### Calculated values of substitution energy and density of states near the Fermi level across tin-doped crystals

Using GPAW 26.7.0 at the r2SCAN level, we calculated the substitution energy and density of states near the Fermi level of 11 tin-doped crystals. The results are tabulated below.

| crystal | crystal structure | defect | substitution energy (eV) | DOS within 0.4 eV of the Fermi level (states/eV per atom) |
|---|---|---|---|---|
| Ta2Si | I4/mcm | Sn-doped, cell of 24 atoms | 2.673 | 0.520 |
| Al5Co2 | P6_3/mmc | Sn-doped, cell of 28 atoms | 2.170 | 0.275 |
| Cr2AlC | P6_3/mmc | Sn-doped, cell of 32 atoms | 1.324 | 0.817 |
| Si3Ge2C | P3m1 | Sn-doped, cell of 24 atoms | 1.173 | 0.125 |
| TiTaAl6 | Cmmm | Sn-doped, cell of 32 atoms | 1.098 | 0.273 |
| Ta2GaC | P6_3/mmc | Sn-doped, cell of 32 atoms | 0.837 | 0.351 |
| V2AlC | P6_3/mmc | Sn-doped, cell of 32 atoms | 0.784 | 0.563 |
| BaCu2As2 | I4/mmm | Sn-doped, cell of 25 atoms | 0.678 | 0.400 |
| SrPd2As2 | I4/mmm | Sn-doped, cell of 25 atoms | 0.245 | 0.423 |
| GeSb2Te4 | R-3m | Sn-doped, cell of 28 atoms | -0.539 | 0.452 |
| Li3Zn | Fm-3m | Sn-doped, cell of 32 atoms | -1.432 | 0.382 |

No clear trend links the density of states near the Fermi level to the substitution energy across this set. In terms of substitution energy, the extremes are Sn-doped Ta2Si (2.673 eV) and Sn-doped Li3Zn (-1.432 eV). Averaged over the 3 crystals that contain tantalum, the substitution energy is 1.536 eV. The remaining crystals average 0.550 eV. The defects are neutral, and their energies are for atoms exchanged with the pure elements.